The transverse speed of sound, mean nearest-neighbour distance and density given here for 13 crystals of two elements were obtained by calculation, using PBE as implemented in Quantum ESPRESSO. The mean atomic mass needs no calculation. It is given by the formula of each crystal.

```
crystal              transverse speed of sound (km/s)  mean nearest-neighbour distance (Å)  density (g/cm³)  mean atomic mass (u)
NaPt2 (cubic Laves)                             2.329                               2.8317           12.635                137.72
RuSb2 (Pnnm)                                    2.988                               2.6531            8.716                114.86
GeTe (R3m)                                      2.000                               2.8488            5.907                100.11
CaPd2 (cubic Laves)                             2.293                               2.8959            7.231                 84.31
GaAs (zinc blende)                              2.832                               2.4878            5.066                 72.32
InN (zinc blende)                               2.783                               2.1884            6.629                 64.41
BaF2 (fluorite)                                 2.244                               2.7158            4.796                 58.44
SiGe (P3m1)                                     3.814                               2.4147            3.811                 50.36
GaN (zinc blende)                               4.164                               1.9712            5.895                 41.87
Be5Au (F-43m)                                   4.121                               2.2794            7.058                 40.34
NiO (R-3m)                                      3.273                               2.0961            6.734                 37.35
CaSi2 (P4_332)                                  2.853                               2.6138            2.464                 32.08
SiO2 (P3_221)                                   4.102                               1.6263            2.487                 20.03
```

Crystals with a larger mean nearest-neighbour distance mostly have a lower transverse speed of sound, though not in every case. Not every pair follows the trend. RuSb2, whose mean nearest-neighbour distance is larger than that of InN (2.6531 Å versus 2.1884 Å), has a transverse speed of sound of 2.988 km/s, which is higher than the 2.783 km/s found for InN. Another case is Be5Au, whose mean nearest-neighbour distance of 2.2794 Å is larger than the 2.0961 Å of NiO, while its transverse speed of sound, 4.121 km/s, is higher than the 3.273 km/s of NiO.